The table below holds 20 crystals that contain scandium. Its columns give the minimum direct gaps. The values come from calculations with optB88-vdW in SIESTA 5.4.2. The crystal structures were relaxed beforehand with r2SCAN. The mean atomic mass is not a calculated result. It follows directly from the formula.

```
crystal        structure  minimum direct gap (eV)  mean atomic mass (u)
ScGaO3              C2/m                    4.025                    33
LuSc2AlO6          P-6m2                    3.542                    39
CsKScAgCl6         F-43m                    3.241                    54
Sc2Al2InN5          C2/m                    2.040                    33
Sc2Ga2InN5          C2/m                    2.039                    41
ScAl2InN4           P2/m                    1.909                    34
ScNb2AlO8           C222                    1.828                    32
Ba4Y2ScAlSe10         Cm                    1.805                    88
Ba4Y2ScInSe10         Cm                    1.508                    93
Ba4Y2ScSbSe10         Cm                    1.383                    94
Sc3AlN4             C2/m                    1.378                    27
Y2Sc2InN5           C2/m                    1.261                    45
Ba4Y2ScGaSe10         Cm                    1.189                    91
YScGaN3             C2/m                    1.111                    41
YScBN3              C2/m                    0.788                    31
Y6ScInN8            C2/m                    0.749                    50
YScAl2N4            P2/m                    0.704                    30
Y6ScInN8            P2/m                    0.509                    50
Y6ScGaN8            P2/m                    0.364                    48
Y6ScBN8             P2/m                    0.347                    44
```

The largest minimum direct gap in the table is that of ScGaO3. The smallest is that of Y6ScBN8. In this table, knowing the minimum direct gap of a crystal tells us little about its mean atomic mass. The mean minimum direct gap is 3.132 eV for the 3 crystals that contain oxygen. It is 1.313 eV for the others. Down one group, in the series Ba4Y2ScAlSe10 1.805 eV, Ba4Y2ScGaSe10 1.189 eV, Ba4Y2ScInSe10 1.508 eV, the minimum direct gap does not follow a single direction. For ScNb2AlO8 and Ba4Y2ScAlSe10, the minimum direct gap nearly matches, at 1.828 eV and 1.805 eV. The mean atomic mass clearly does not, at 32 u and 88 u.